**Ionisation energy, electron affinity and minimum direct gap of films with (100) faces that contain selenium, computed values**

The table below lists the ionisation energy, electron affinity and minimum direct gap of 6 films with (100) faces that contain selenium, all calculated with LDA in GPAW. Before these calculations, all structures were relaxed with PBEsol.

```
crystal	crystal structure	film	ionisation energy (eV)	electron affinity (eV)	minimum direct gap (eV)
Zn2TeSe(100)	Pmn2_1	8.3 Å	5.76	3.78	2.0
Bi2Se3(100)	Pnma	11.7 Å	5.48	4.61	0.9
Zn3Se2S(100)	Cmc2_1	17.6 Å	5.99	4.22	1.8
ZnTl2GeSe4(100)	I-42m	11.9 Å	5.74	5.22	0.5
LiBiTeSe(100)	Pmn2_1	4.5 Å	5.07	3.90	1.2
CsInSe3(100)	P2_1/c	8.0 Å	4.89	3.23	1.7
```

In general, a larger minimum direct gap goes along with a smaller electron affinity in this set. The tendency does not hold for every pair. Zn2TeSe(100) has the larger minimum direct gap (2.0 eV against 1.7 eV for CsInSe3(100)), yet its electron affinity of 3.78 eV is larger than that of CsInSe3(100), at 3.23 eV. Among the entries, Zn2TeSe(100) has the largest minimum direct gap at 2.0 eV, while ZnTl2GeSe4(100) has the smallest, at 0.5 eV.